## Calculated minimum direct gaps of crystals of two elements

I've put the minimum direct gaps of 9 crystals of two elements into the table below. The figures come from LDA+SOC calculations run in FLEUR MaX-R8.1. These calculations start from structures relaxed earlier with PBE+D3(BJ). The mean atomic mass isn't a calculated result, of course: it follows directly from the formula.

| crystal | structure | mean atomic mass (u) | minimum direct gap (eV) |
|---|---|---|---|
| MoS2 | P6_3/mmc | 53.4 | 1.7 |
| HfS2 | CdI2 type | 80.9 | 1.6 |
| SnS2 | CdI2 type | 60.9 | 1.4 |
| MoSe2 | P6_3/mmc | 84.6 | 1.4 |
| WSe2 | P6_3/mmc | 113.9 | 1.3 |
| ZrS2 | CdI2 type | 51.8 | 1.3 |
| SnSe2 | CdI2 type | 92.2 | 0.6 |
| Bi2Se3 | R-3m | 131.0 | 0.3 |
| Bi2Te3 | R-3m | 160.2 | 0.2 |

The table suggests that the minimum direct gap tends to be smaller in crystals whose mean atomic mass is higher, at least as a rule. HfS2 goes against this: its mean atomic mass is higher than that of ZrS2 (80.9 u against 51.8 u), yet its minimum direct gap is larger (1.6 eV against 1.3 eV). MoS2 has the largest minimum direct gap in the table, at 1.7 eV, and Bi2Te3 the smallest, at 0.2 eV. The mean minimum direct gap is 1.5 eV for the 4 crystals that contain sulfur and 0.8 eV for all the others.